# Computed mean nearest-neighbour distance and surface energy for films with (010) faces

For this sheet I ran PET-OMat-S calculations in UPET on 12 films with (010) faces. The table gives the resulting mean nearest-neighbour distance and surface energy.

```
crystal,crystal structure,film,mean nearest-neighbour distance (Å),surface energy (J/m²)
AlNiCu(010),Cm,5.5 Å,2.42,1.654
CoNiSiGe(010),Pmc2_1,17.5 Å,2.30,1.879
Ta2WMo2(010),Cm,6.8 Å,2.70,2.763
WSiGe(010),Pmmn,4.0 Å,2.58,1.733
NiCu2(010),Immm,9.0 Å,2.49,1.912
FeNiB2(010),Pmn2_1,5.1 Å,1.90,2.091
Ti2SiGe(010),C2/m,5.4 Å,2.63,1.573
TiNbAl4(010),Amm2,5.9 Å,2.71,1.874
FeSe2(010),Pnnm,14.5 Å,2.33,0.825
NiPtSi2(010),Pmn2_1,16.2 Å,2.35,1.586
YNbO4(010),C2/c,16.4 Å,1.96,1.009
Ni2SiGe(010),Pmc2_1,5.7 Å,2.28,1.790
```

No clear tendency links the mean nearest-neighbour distance to the surface energy among these crystals. The surface energy is highest for Ta2WMo2(010), with 2.763 J/m², and lowest for FeSe2(010), with 0.825 J/m².